## Summary of electron affinity, ionisation energy and minimum direct gap across sheets that contain sulfur

The table below gives the electron affinity, ionisation energy and minimum direct gap of 7 sheets that contain sulfur, all calculated with vdW-DF in SIESTA. The structures had already been relaxed with PBE+D3(BJ) before any of these calculations.

| crystal | form | electron affinity (eV) | ionisation energy (eV) | minimum direct gap (eV) |
|---|---|---|---|---|
| W2Se3S | single layer | 3.8 | 5.5 | 1.73 |
| WMoSe2S2 | single layer | 4.0 | 5.7 | 1.70 |
| Pd3P2S8 | 3 layers | 4.6 | 6.1 | 1.67 |
| MoSeS | single layer | 4.2 | 5.8 | 1.61 |
| Mo2Se3S | 2 layers | 4.3 | 5.5 | 1.42 |
| ZrHfS4 | 2 layers | 5.3 | 6.4 | 1.08 |
| LaBiS2O | 2 layers | 4.5 | 5.2 | 0.70 |

W2Se3S has the largest minimum direct gap in the table, at 1.73 eV, and LaBiS2O the smallest, at 0.70 eV. The table suggests that the minimum direct gap tends to be smaller in crystals whose electron affinity is larger, at least as a rule.

Pd3P2S8 has a larger electron affinity than Mo2Se3S (4.6 eV against 4.3 eV), but its minimum direct gap, 1.67 eV, is larger than that of Mo2Se3S, 1.42 eV. The 4 crystals that contain selenium have a mean minimum direct gap of 1.61 eV, compared with 1.15 eV for the rest.